## Maximum atomic spin moment and work function in films with (101) faces, calculated values

We tabulate the maximum atomic spin moment and work function for 13 films with (101) faces. Every entry was calculated. The method is PBEsol, and the program is VASP.

```
crystal           crystal structure                     film  max. spin moment of an atom (μB)  work function (eV)
EuFe2As2(101)                I4/mmm                    3.7 Å                             6.489               4.497
BaCr2As2(101)                I4/mmm                    3.8 Å                             3.504               3.947
NbMnIr2(101)                      –   9 Å, Mn at the surface                             3.493               4.641
FePt(101)                    P4/mmm                   13.1 Å                             2.982               5.152
BaMn2AsP(101)                     –   7 Å, As at the surface                             2.933               4.082
LaMn2Si2(101)                I4/mmm                    3.7 Å                             2.906               4.723
MnAl(101)                    P4/mmm                   12.8 Å                             2.717               4.688
KFe2As2(101)                 I4/mmm                    3.6 Å                             2.112               4.362
Al9Co8CuRu2(101)                  –  11 Å, Cu at the surface                             1.432               4.442
VSb2(101)                    I4/mcm                    6.3 Å                             1.244               4.378
Ca3Co6As4P2(101)                  –   11 Å, P at the surface                             0.252               4.656
CaCo2As2(101)                     –   7 Å, As at the surface                             0.000               4.519
NbNiGe2(101)                 P4/nmm                   10.1 Å                             0.000               4.825
```

No clear link between the work function and the maximum atomic spin moment appears in this table. A similar work function does not mean a similar maximum atomic spin moment. EuFe2As2(101) and CaCo2As2(101) show this. Their work functions are 4.497 eV and 4.519 eV, their maximum atomic spin moments 6.489 μB and 0.000 μB. The mean maximum atomic spin moment is 0.561 μB for the 3 crystals that contain cobalt. It is 2.838 μB for the others.